## Calculated formation energy, elastic constant C12 and volume per atom for crystals that contain cadmium

Logged here are 8 crystals that contain cadmium with their formation energy, elastic constant C12 and volume per atom, computed at the PET-OMat-S+D3(BJ) level using UPET. The mean atomic mass given in the table is simply taken from the formula of each crystal.

| crystal | structure | formation energy (eV/atom) | mean atomic mass (u) | C12 (GPa) | volume per atom (Å³) |
|---|---|---|---|---|---|
| ZnCdNCl | P3m1 | -0.20 | 56.8 | 68.15 | 19.96 |
| CdP2 | I4_122 | -0.07 | 58.1 | 40.63 | 21.95 |
| MgZn2CdSe2S2 | P3m1 | -0.84 | 61.2 | 46.46 | 23.21 |
| Zn3CdSe2S2 | P3m1 | -0.69 | 66.3 | 48.05 | 22.40 |
| ZnCd6S7 | I-4m2 | -0.70 | 68.9 | 36.99 | 24.30 |
| ZnCdSe2 | R3m | -0.58 | 83.9 | 39.38 | 25.59 |
| CsCdP | P4/nmm | -0.35 | 92.1 | 13.26 | 28.96 |
| CdHg3I8 | P-42m | -0.64 | 144.1 | 15.45 | 40.16 |

For elastic constant C12, the extremes are ZnCdNCl at 68.15 GPa and CsCdP at 13.26 GPa, the former being the highest and the latter the lowest in the set. Taken across the table, the crystals with the higher elastic constant C12 mostly show the smaller volume per atom.

Compare MgZn2CdSe2S2 and CdP2. Although MgZn2CdSe2S2 has the higher elastic constant C12 (46.46 GPa, with 40.63 GPa for CdP2), its volume per atom is larger, at 23.21 Å³ against 21.95 Å³. The 5 crystals that contain zinc have a mean elastic constant C12 of 47.81 GPa, against 23.11 GPa for the others.